### Bulk modulus, volume per atom and minimum direct gap for a set of crystals of space group Pmc2_1

We report the bulk modulus, volume per atom and minimum direct gap of 13 crystals of space group Pmc2_1. The values were obtained from PBEsol calculations in VASP.

```
crystal     bulk modulus (GPa)  volume per atom (Å³)  minimum direct gap (eV)
ZnBeS2                      87                 16.58                      3.2
ZnBeTe2                     55                 24.88                      1.9
GaAlSb2                     53                 28.95                      0.4
InAlN2                     166                 12.75                      1.3
MgZnSe2                     55                 24.27                      1.8
Na2SrCdSb2                  32                 28.77                      0.2
NbGaO4                      27                 16.02                      2.1
TiSiO4                      15                 18.74                      3.7
B2PN                       236                  8.58                      0.8
ScInN2                     139                 14.78                      2.2
MgZnO2                     133                 11.85                      2.0
Cu2BrCl                     58                 20.13                      0.5
Al2PN                      128                 14.72                      0.6
```

In most cases, the crystals with the higher bulk modulus have the smaller volume per atom. ZnBeTe2 and NbGaO4 run against this tendency. ZnBeTe2 has the higher bulk modulus of the two (55 GPa against 27 GPa), yet its volume per atom is larger (24.88 Å³ against 16.02 Å³). For the 4 crystals that contain nitrogen, the mean bulk modulus is 167 GPa. The remaining crystals average 57 GPa.